Calculated elastic constant C12, Poisson's ratio and longitudinal speed of sound of crystals that contain indium

Below are 15 crystals that contain indium with their elastic constant C12, Poisson's ratio and longitudinal speed of sound, each calculated with PBE using VASP. Whether all of these crystals can be made does not follow from such calculations. Some exist only on paper.

```
crystal     structure  C12 (GPa)  Poisson's ratio  longitudinal speed of sound (km/s)
ScInCdO4          R3m        124            0.375                                 5.7
ZnAlInS4          R3m         63            0.338                                 5.4
LiIn2Pd       Heusler         60            0.329                                 3.6
In2O3            R-3c        133            0.325                                 5.8
AlGa2InO6       P-3m1        174            0.325                                 7.0
Hf3InN4         Pm-3m        118            0.287                                 5.6
AlIn3Sb3As        R3m         28            0.281                                 3.7
In4As3P         I-42m         39            0.279                                 4.1
Ga2InSb3       P6_3mc         28            0.264                                 3.7
AlGaIn2As4      P-4m2         23            0.263                                 4.4
CaIn2SbP       P6_3mc         24            0.259                                 3.9
GaInP2           P3m1         42            0.257                                 5.2
InBSbAs           R3m         37            0.251                                 4.4
Li5InP         P4/mmm         13            0.245                                 4.6
La3InN          Pm-3m         36            0.236                                 4.3
```

The elastic constant C12 ranges from 13 GPa for Li5InP to 174 GPa for AlGa2InO6. The elastic constant C12 and the Poisson's ratio mostly rise together: a higher elastic constant C12 usually comes with a higher Poisson's ratio. Compared with AlIn3Sb3As, GaInP2 has a higher elastic constant C12 (42 GPa against 28 GPa) and still a Poisson's ratio that is lower (0.257 against 0.281). The mean elastic constant C12 is 144 GPa for the 3 crystals that contain oxygen and 43 GPa for all other entries.